The table lists densities of states near the Fermi level for 7 crystals that contain tungsten, calculated with rev-vdW-DF2 in CP2K 2026.2. All structures used here come from a prior relaxation with r2SCAN+rVV10. Unlike the other columns, the mean atomic mass comes from the formula and was not calculated.

| crystal | mean atomic mass (u) | DOS within 0.2 eV of the Fermi level (states/eV per atom) |
|---|---|---|
| HfWTe2Se2 (P3m1) | 129.25 | 0.293 |
| WSnSe2S2 (P3m1) | 87.44 | 0.257 |
| PtWSe4 (P2/m) | 115.80 | 0.515 |
| WSeS (P6_3mc) | 98.29 | 0.340 |
| WPbSe2S2 (P3m1) | 102.18 | 0.348 |
| HfWSe4 (P3m1) | 113.04 | 0.303 |
| TiWSe2S2 (P3m1) | 75.63 | 0.326 |

Sorting the crystals by mean atomic mass leaves the densities of states near the Fermi level without a clear trend.